This step of the workflow collects the elastic constant C11, entropy at 298 K, bulk modulus and linear thermal expansion coefficient at 300 K of 19 crystals of space group P4/nmm, each calculated with PET-OMAD-S using UPET.

| crystal | C11 (GPa) | entropy at 298 K (J/(K·mol of atoms)) | bulk modulus (GPa) | linear thermal expansion at 300 K (×10⁻⁶/K) |
|---|---|---|---|---|
| TiSiSe | 219.0 | 24.95 | 117 | 10.2 |
| TaRuN | 511.1 | 25.11 | 302 | 5.6 |
| TaSiGe | 232.9 | 28.33 | 159 | 8.2 |
| HfSiSe | 212.3 | 29.74 | 115 | 9.6 |
| TiAg | 188.1 | 34.29 | 111 | 13.8 |
| HfGeSe | 184.0 | 34.36 | 113 | 10.1 |
| KLiSe | 48.7 | 34.57 | 25 | 29.8 |
| TiAu | 195.7 | 34.72 | 150 | 10.2 |
| BaHI | 46.8 | 36.28 | 26 | 25.8 |
| BaZnAsF | 100.7 | 37.22 | 51 | 18.4 |
| HfGeTe | 154.1 | 37.51 | 98 | 10.7 |
| BaAgSF | 102.9 | 38.29 | 57 | 20.9 |
| NaMgSb | 61.4 | 38.38 | 27 | 28.1 |
| NaInSi | 52.9 | 38.70 | 32 | 24.4 |
| HfSnSe | 162.7 | 38.70 | 105 | 11.1 |
| CaAgTeF | 95.3 | 39.21 | 58 | 24.3 |
| KZnSb | 48.6 | 44.18 | 24 | 30.6 |
| BaAgTeF | 82.7 | 44.38 | 45 | 25.3 |
| KCdBi | 44.6 | 50.86 | 20 | 30.9 |

Looking at the bulk modulus column, TaRuN comes out on top with 302 GPa and KCdBi at the bottom with 20 GPa. As a general tendency, the bulk modulus and the elastic constant C11 rise together: crystals whose bulk modulus is higher usually have a higher elastic constant C11. This does not hold for HfGeSe and TiAg. Although HfGeSe has the higher bulk modulus of the two (113 GPa against 111 GPa), its elastic constant C11 is lower, at 184.0 GPa against 188.1 GPa. If only the 3 crystals that contain potassium are considered, the mean bulk modulus is 23 GPa. The remaining crystals give a mean of 98 GPa. A steady fall in the bulk modulus is seen in the series HfSiSe 115 GPa, HfGeSe 113 GPa, HfSnSe 105 GPa, where one element is replaced by the next one down its group.